# Calculated volume per atom and formation energy of crystals that contain molybdenum

Below are the volume per atom and formation energy of 10 crystals that contain molybdenum. All values come from PET-MAD-S 1.6 calculations run in UPET.

```
crystal	volume per atom (Å³)	formation energy (eV/atom)
RuMo (R-3m)	14.69	0.16
W2MoSiGe5 (C2)	14.65	0.03
W3Mo5 (C2/m)	15.88	0.00
TiMo (CsCl type)	15.84	-0.07
Nb3Al2Mo3 (Pmm2)	16.29	-0.25
AlRu2Mo (Heusler)	14.17	-0.38
TaVMoSi6 (P2)	13.32	-0.43
ZrMo2N3 (P-6m2)	10.58	-0.80
Hf2Mo2CN3 (P-6m2)	11.12	-0.88
TiMoN (I4_1md)	12.06	-0.97
```

- In general, the volume per atom is larger where the formation energy is higher, with some exceptions.
- Against this trend, RuMo has a higher formation energy than Nb3Al2Mo3 (0.16 eV/atom and -0.25 eV/atom), but its volume per atom of 14.69 Å³ is smaller than the 16.29 Å³ of Nb3Al2Mo3.
- On average, the volume per atom comes to 11.25 Å³ for the 3 crystals that contain nitrogen, against 14.98 Å³ for the rest.